Films with (11-20) faces and their ionisation energy, band gap and electron affinity

The ionisation energy, band gap and electron affinity of 8 films with (11-20) faces follow. They were calculated with VASP, using PBEsol.

| crystal | crystal structure | film | ionisation energy (eV) | band gap (eV) | electron affinity (eV) |
|---|---|---|---|---|---|
| Ge2SnTe2Se(11-20) | P3m1 | 8.3 Å | 4.7 | 0.58 | 4.11 |
| ScGa2InN4(11-20) | P3m1 | 8.4 Å | 4.9 | 1.32 | 3.62 |
| InBAs2(11-20) | R3m | 3.8 Å | 5.3 | 1.13 | 4.20 |
| GeSn(11-20) | R-3m | 8.6 Å, H-capped | 4.5 | 0.46 | 4.01 |
| SiGe(11-20) | P3m1 | 7.9 Å, H-capped | 4.6 | 1.13 | 3.42 |
| MgZnO2(11-20) | – | 8 Å, Mg at the surface | 4.7 | 0.90 | 3.80 |
| YScIn2N4(11-20) | R-3m | 6.7 Å | 4.1 | 0.28 | 3.79 |
| NaTaO3(11-20) | R3c | 8.2 Å | 6.5 | 2.84 | 3.69 |

The ionisation energy and the band gap tend to rise together. A higher ionisation energy usually comes with a larger band gap. An exception: Ge2SnTe2Se(11-20) has a higher ionisation energy than SiGe(11-20) (4.7 eV against 4.6 eV). Its band gap is smaller all the same (0.58 eV against 1.13 eV). NaTaO3(11-20) has the largest band gap in the table, 2.84 eV. YScIn2N4(11-20) has the smallest band gap, 0.28 eV.